Each row is one of 11 crystals that contain bismuth. The columns give volume per atom, formation energy and density. Every value was calculated with PBE, using VASP 6.6.1.

```
crystal               volume per atom (Å³)  formation energy (eV/atom)  density (g/cm³)
K3Bi2PS6 (P-3m1)                      25.9                       -0.62            4.051
In4BiSbP2 (Pmm2)                      31.9                       -0.09            5.539
Ca3Zn6Bi2As3P (P31m)                  23.3                       -0.51            5.646
CdSnBiP (R3m)                         32.5                       -0.01            6.018
Na2MnZnBi2 (P-4m2)                    26.3                       -0.15            6.156
Al2Ga5BiO12 (R3)                      10.5                       -1.96            6.348
TiMoBi2O8 (C2)                        13.5                       -1.97            7.060
KTaAlBiO6 (P4mm)                      12.3                       -2.35            7.460
LaGaBi2O6 (R3)                        15.3                       -1.85            7.843
InPd2BiSb2 (R3m)                      24.5                       -0.30            8.813
Ag5Bi (R32)                           20.0                        0.06           10.341
```

Sorting by formation energy roughly sorts by volume per atom too. The crystals with a higher formation energy mostly show a larger volume per atom. Not every pair fits. For Ag5Bi, the formation energy is 0.06 eV/atom, higher than the -0.62 eV/atom of K3Bi2PS6. Its volume per atom of 20.0 Å³ is smaller than the 25.9 Å³ of K3Bi2PS6. Of the crystals listed, 4 contain oxygen. On average, their volume per atom is 12.9 Å³. For the others it is 26.3 Å³.